Computed Drude plasma energy and product of resistivity and mean free path for crystals that contain selenium

For 16 crystals that contain selenium, the Drude plasma energy and product of resistivity and mean free path were calculated with PBEsol in VASP. The results are given in the following table.

```
crystal   structure  Drude plasma energy (eV)  resistivity × mean free path (×10⁻¹⁶ Ω m²)
KCu2Se2      I4/mmm                     2.724                                      24.123
SrTaSe2       P-6m2                     2.851                                      23.841
RbSe2        I4/mmm                     2.855                                      20.039
TlCu2Se2     I4/mmm                     3.327                                      20.663
TaInSe2       P-6m2                     3.344                                      24.724
LiTiSe2       P-3m1                     3.539                                      15.346
VSe       NiAs type                     3.577                                      12.791
BaTaSe2       P-6m2                     4.051                                      19.782
AlCu2Se2     I4/mmm                     4.264                                      15.990
TaPbSe2       P-6m2                     4.353                                      18.407
Sc2AsSe        R-3m                     4.767                                      14.339
PdTeSe         P3m1                     5.339                                      13.230
La2YSe3        Immm                     5.360                                      12.287
LaY2Se3        Immm                     5.476                                      12.114
Y3SeS2         Immm                     5.840                                      12.045
YSe       rock salt                     6.536                                      10.389
```

- The data indicate that Drude plasma energy and product of resistivity and mean free path tend to move in opposite directions. A higher Drude plasma energy is mostly accompanied by a smaller product of resistivity and mean free path.
- This does not hold for TaPbSe2 and VSe. The Drude plasma energy is 4.353 eV for TaPbSe2 and 3.577 eV for VSe, whereas the product of resistivity and mean free path is 18.407 ×10⁻¹⁶ Ω m² for TaPbSe2 and 12.791 ×10⁻¹⁶ Ω m² for VSe, so that the product of resistivity and mean free path of TaPbSe2 is larger.
- The comparison of TaInSe2 with SrTaSe2 also runs counter to the tendency, since TaInSe2 has a higher Drude plasma energy than SrTaSe2, 3.344 eV against 2.851 eV, but its product of resistivity and mean free path of 24.724 ×10⁻¹⁶ Ω m² is larger than the 23.841 ×10⁻¹⁶ Ω m² found for SrTaSe2.
- The largest product of resistivity and mean free path in the table belongs to TaInSe2 (24.724 ×10⁻¹⁶ Ω m²). The smallest belongs to YSe (10.389 ×10⁻¹⁶ Ω m²).